**The Young's modulus, formation energy, maximum zone-centre phonon frequency without LO shift and mean nearest-neighbour distance of crystals that contain titanium from calculation**

Calculated values of Young's modulus, formation energy, maximum zone-centre phonon frequency without LO shift and mean nearest-neighbour distance for 8 crystals that contain titanium are collected in the table. All calculations used PET-OMAD-S and were run in UPET 0.3.1.

```
crystal,structure,Young's modulus (GPa),formation energy (eV/atom),"max. phonon at Γ, no LO shift (cm⁻¹)",mean nearest-neighbour distance (Å)
TiWN,P4/nmm,256.1,-0.4317,551.86,2.162
TiAlGa,I4_1md,163.5,-0.4770,342.62,2.672
TiWC,P3m1,269.9,-0.5405,684.05,2.108
ZrTiSi2Ge2,F222,206.5,-0.5804,380.49,2.637
HfTiSi4,P2/c,227.9,-0.6255,395.32,2.555
Hf3TiAlSi3,Pm,204.5,-0.7562,432.60,2.555
Ti2AlPt2As,Pmn2_1,166.4,-0.8084,420.63,2.520
HfTi2NbN4,P-6m2,360.5,-1.7411,688.33,2.148
```

Crystals with a higher Young's modulus tend to have a higher maximum zone-centre phonon frequency without LO shift as well. One departure from this trend concerns ZrTiSi2Ge2 and Ti2AlPt2As. Although the Young's modulus of ZrTiSi2Ge2 is higher (206.5 GPa versus 166.4 GPa), its maximum zone-centre phonon frequency without LO shift is lower (380.49 cm⁻¹ versus 420.63 cm⁻¹). The 3 crystals that contain aluminium have a mean Young's modulus of 178.1 GPa, the others one of 264.2 GPa.